Progress table: change in volume per atom, maximum gap near the Fermi level and distance to the site's neighbours of antimony-doped crystals

Below are the change in volume per atom, maximum gap near the Fermi level and distance to the site's neighbours for 11 antimony-doped crystals. I obtained every value from PBE calculations run in VASP.

| crystal | crystal structure | defect | change in volume (%) | max. gap near the Fermi level (eV) | mean distance to neighbours (Å) |
|---|---|---|---|---|---|
| CdSO4 | Pmn2_1 | Sb-doped, cell of 24 atoms | 5.6 | 3.1 | 2.53 |
| Si3SnO8 | P2/m | Sb-doped, cell of 48 atoms | 3.9 | 1.9 | 2.08 |
| TiMnO3 | R-3 | Sb-doped, cell of 40 atoms | 2.2 | 0.5 | 2.15 |
| Na3PSe4 | P-42_1c | Sb-doped, cell of 32 atoms | 2.2 | 1.0 | 2.51 |
| MgPbSeS | R3m | Sb-doped, cell of 28 atoms | 2.1 | 0.6 | 2.92 |
| SiC | I-4m2 | Sb-doped, +0.5% biaxial strain in the (001) plane, cell of 32 atoms | 1.7 | 1.3 | 2.09 |
| MgTi2MnO6 | R3 | Sb-doped, cell of 40 atoms | 1.6 | 1.0 | 2.03 |
| Si13Ge3 | R3m | Sb-doped, cell of 32 atoms | 1.2 | 0.2 | 2.59 |
| Al3InAs3P | R3m | Sb-doped, cell of 48 atoms | 1.1 | 0.9 | 2.64 |
| ZnSnO3 | R32 | Sb-doped, cell of 40 atoms | 0.9 | 0.8 | 2.06 |
| Cs2LiLuCl6 | Fm-3m | Sb-doped, cell of 40 atoms | 0.7 | 3.7 | 2.67 |

I find the largest maximum gap near the Fermi level for Sb-doped Cs2LiLuCl6, at 3.7 eV, and the smallest maximum gap near the Fermi level for Sb-doped Si13Ge3, at 0.2 eV. I see no clear relation between change in volume per atom and maximum gap near the Fermi level in this table.